We calculated the maximum atomic spin moment and maximum shift of a host atom of 15 point defects in crystals that contain potassium with PBEsol, using VASP. The results are collected in the table.

| crystal | crystal structure | defect | max. spin moment of an atom (μB) | max. shift of a host atom (Å) |
|---|---|---|---|---|
| KCl | rock salt | Cl vacancy, cell of 31 atoms | 0.010 | 0.03 |
| K2BrCl | R-3m | Cl vacancy, cell of 27 atoms | 0.010 | 0.05 |
| CsKCl2 | Cmcm | Cl vacancy (7-fold site), cell of 31 atoms | 0.017 | 0.14 |
| K2NaAlF6 | Fm-3m | F vacancy, cell of 39 atoms | 0.079 | 0.04 |
| K5SnAs3 | P2_1/c | As vacancy (6-fold site), cell of 35 atoms | 0.090 | 0.35 |
| K3TaO8 | I-42m | K vacancy (4-fold site), cell of 23 atoms | 0.093 | 0.12 |
| K2S | antifluorite | K vacancy, cell of 23 atoms | 0.101 | 0.18 |
| KBe2BO3F2 | R32 | K vacancy, cell of 35 atoms | 0.105 | 0.20 |
| K2PtCl4 | P4/mmm | K vacancy, cell of 27 atoms | 0.147 | 0.15 |
| K2SiF6 | Fm-3m | F vacancy, cell of 35 atoms | 0.203 | 0.07 |
| KLaO2 | R-3m | La vacancy, cell of 27 atoms | 0.222 | 0.42 |
| KPH2SO3 | Cm | H vacancy, cell of 31 atoms | 0.251 | 0.31 |
| KYSO | Pmm2 | K vacancy, cell of 31 atoms | 0.255 | 0.56 |
| KLuF4 | R-3m | K-on-Lu antisite, cell of 24 atoms | 0.291 | 0.33 |
| K2NiO2 | I4/mmm | K vacancy, −1% biaxial strain in the (001) plane, cell of 24 atoms | 1.282 | 0.24 |

In most cases, the crystals with a larger maximum shift of a host atom are also those with a larger maximum atomic spin moment. Compare the As vacancy in K5SnAs3 with the F vacancy in K2SiF6. The maximum shift of a host atom of the As vacancy in K5SnAs3 is larger (0.35 Å against 0.07 Å), while its maximum atomic spin moment is smaller (0.090 μB against 0.203 μB), contrary to the tendency.